Bulk modulus, Poisson's ratio and transverse speed of sound of crystals that contain titanium

For 18 crystals that contain titanium, we calculated the bulk modulus, Poisson's ratio and transverse speed of sound with MACE-MPA-0 in MACE 0.3.16, and the results are gathered in the table below. Unlike the other columns, the mean atomic mass needs no calculation of the crystal. The formula fixes it.

\begin{tabular}{lrrrrr}
\hline
crystal & structure & mean atomic mass (u) & bulk modulus (GPa) & Poisson's ratio & transverse speed of sound (km/s) \\
\hline
LiTiO2 & R-3m & 21.7 & 110 & 0.2838 & 3.810 \\
TiSiO4 & F-43m & 23.3 & 105 & 0.3828 & 3.796 \\
Ti2Al3C4 & P6\_3/mmc & 25.0 & 219 & 0.2563 & 5.787 \\
TiO2 & Fd-3m & 26.6 & 80 & 0.4269 & 2.636 \\
TiSi2SnO8 & Pmmm & 29.2 & 214 & 0.2610 & 4.978 \\
ScTiFe2O6 & R3 & 30.1 & 159 & 0.3719 & 3.175 \\
TiN & NiAs type & 30.9 & 264 & 0.2208 & 5.769 \\
TiVCN & P4mm & 31.2 & 267 & 0.2447 & 5.450 \\
TiGeO3 & cubic perovskite & 33.7 & 157 & 0.3307 & 3.551 \\
ZrTiSiSnO8 & P-1 & 34.5 & 209 & 0.2821 & 4.530 \\
TiAl2Co & R3m & 40.2 & 110 & 0.4202 & 2.002 \\
Ti2Sn3O10 & P4\_2/mnm & 40.8 & 177 & 0.2849 & 3.936 \\
TiFe2C & Heusler & 42.9 & 429 & 0.4417 & 2.625 \\
Ti3Co3Si2Ge & P-62m & 49.9 & 182 & 0.3161 & 3.494 \\
TiFeCo2 & Heusler & 55.4 & 178 & 0.3692 & 2.609 \\
MgTiBi2O6 & R-3 & 58.6 & 99 & 0.2441 & 2.840 \\
TiCo4Mo & F-43m & 63.3 & 175 & 0.3427 & 2.677 \\
Hf4TiCN4 & R3m & 83.0 & 271 & 0.2621 & 3.566 \\
\hline
\end{tabular}

TiFe2C has the highest Poisson's ratio of the table, 0.4417. At the other end is TiN, with 0.2208. Crystals with a higher transverse speed of sound mostly have a lower Poisson's ratio, although this is a tendency rather than a strict rule.

Not every pair follows this. Although Ti2Sn3O10 has a higher transverse speed of sound than MgTiBi2O6 (3.936 km/s against 2.840 km/s), its Poisson's ratio is higher (0.2849 against 0.2441). For the 3 crystals that contain nitrogen, the mean Poisson's ratio comes to 0.2425. The remaining crystals average 0.3343. The transverse speed of sound of TiFe2C (2.625 km/s) is close to that of TiCo4Mo (2.677 km/s). Their Poisson's ratio, however, is quite different, 0.4417 for TiFe2C and 0.3427 for TiCo4Mo.